# Crystals of space group P4/mmm: calculated net spin moments per atom

The following table gives the net spin moments per atom of 8 crystals of space group P4/mmm, as calculated with LDA in VASP 6.6.1. These calculations were performed on structures relaxed in advance with PBEsol. Unlike the other columns, the mean atomic mass was derived from the formula of each crystal rather than calculated.

| crystal | net moment per atom (μB) | mean atomic mass (u) |
|---|---|---|
| Ba2TiRuO6 | 0.0 | 51.96 |
| Fe6CoPd5 | 1.7 | 77.18 |
| Mn2ZnAu | 0.0 | 93.06 |
| La3Al2FeO9 | 0.2 | 44.70 |
| Fe4Co3Rh | 2.1 | 62.89 |
| Fe6CoPt5 | 1.6 | 114.12 |
| VPb2BiO6 | 0.1 | 77.03 |
| Fe6CoNi5 | 1.6 | 57.29 |

The mean atomic mass did not follow the net spin moment per atom in any recognizable way among these crystals. The 4 crystals that contain cobalt had a mean net spin moment per atom of 1.8 μB, against 0.1 μB for the others. The series Fe6CoNi5 1.6 μB, Fe6CoPd5 1.7 μB, Fe6CoPt5 1.6 μB gave a net spin moment per atom that did not vary monotonically down the group.